Gathered in the table are 9 crystals that contain tantalum, together with their densities of states near the Fermi level as calculated with GPAW using MS2. The crystal structures used here had previously been relaxed with r2SCAN. Only the mean atomic mass is independent of the calculations, being determined by the formula alone.

```
crystal   structure  mean atomic mass (u)  DOS within 0.2 eV of the Fermi level (states/eV per atom)
Ta2AsP         Imm2                 116.9                                                       0.13
TiTaVSi6         P2                  49.8                                                       0.29
TaSiGe       P3_212                  93.9                                                       0.35
Ta3W3C2N         P3                 125.8                                                       0.39
TaReW          Amm2                 183.7                                                       0.50
TiTaRu2      P4/mmm                 107.7                                                       0.68
TaWSi2         R-3m                 105.2                                                       0.73
Ta3Si5       P4/mmm                  85.4                                                       0.76
TaRh         P4/mmm                 141.9                                                       0.77
```

Knowing the density of states near the Fermi level of a crystal in this set says little about its mean atomic mass, since the two vary without any evident pattern. At one end of the range of densities of states near the Fermi level stands TaRh with 0.77 states/eV per atom, at the other Ta2AsP with 0.13 states/eV per atom.